For 13 crystals that contain magnesium, the formation energy, volume per atom and band gap were calculated with LDA in Quantum ESPRESSO. The values are given below.

```
crystal,structure,formation energy (eV/atom),volume per atom (Å³),band gap (eV)
Mg3Sb,Cu3Au type,-0.202,21.51,0.000
Mg6SeS5,P3m1,-1.466,22.40,2.674
Mg4AsBr4Cl,P-6,-1.430,26.33,1.868
MgGeSbAs,I2_12_12_1,-0.124,26.83,0.298
Ba2Mg4Sb3As,Cm,-0.847,29.36,0.733
MgHgSe2,P3m1,-0.691,26.65,0.184
MgCuO2,I4_1/amd,-1.870,9.08,0.000
MgZrO3,Amm2,-3.090,13.72,1.954
MgZn3CdS5,R3m,-0.951,20.21,1.592
La2MgGeO6,R-3,-3.241,11.30,4.424
MgZnO2,R-3m,-2.332,9.19,2.910
YMg2,P6_3/mmc,0.030,24.66,0.000
MgSiN2,Pna2_1,-1.527,10.40,4.314
```

YMg2 has the highest formation energy (0.030 eV/atom) and La2MgGeO6 the lowest formation energy (-3.241 eV/atom). A larger volume per atom tends to go with a higher formation energy, though not in every case.

Against the tendency, the formation energy of Ba2Mg4Sb3As is lower than that of YMg2 (-0.847 eV/atom against 0.030 eV/atom), although Ba2Mg4Sb3As has the larger volume per atom (29.36 Å³ against 24.66 Å³). Averaged over the 4 crystals that contain oxygen, the formation energy is -2.633 eV/atom. Over the remaining crystals it is -0.801 eV/atom. Band gaps calculated with LDA are usually smaller than measured ones.